Below are the formation energy and lattice parameter a of 6 crystals of space group P6_3/mcm that contain tin. None of these numbers are measured. They come from PBE+U calculations done in VASP 6.6.1. The mean atomic mass is listed for reference. It is fixed by the formula rather than computed.

```
crystal,mean atomic mass (u),formation energy (eV/atom),a (Å)
Eu5AgSn3,135.98,-0.51,10.004
Eu5NiSn3,130.51,-0.43,9.955
Gd5SnPb3,169.62,-0.56,9.590
Sm2Eu3Sn3,139.09,-0.63,9.420
Gd3Zr2AlSn3,115.26,-0.54,9.175
Gd3Ho2Sn3,144.72,-0.71,9.043
```

Eu5AgSn3 has the largest lattice parameter a, at 10.004 Å, while Gd3Ho2Sn3 has the smallest, at 9.043 Å. The formation energy and the lattice parameter a broadly move together here. A higher formation energy usually means a larger lattice parameter a, though not in every case.

Eu5NiSn3 and Eu5AgSn3 are a case where the trend breaks. Although Eu5NiSn3 has the higher formation energy, at -0.43 eV/atom versus -0.51 eV/atom, its lattice parameter a is smaller, at 9.955 Å versus 10.004 Å. Averaged over the 3 entries that contain gadolinium, the lattice parameter a is 9.269 Å, compared with 9.793 Å for the remaining ones.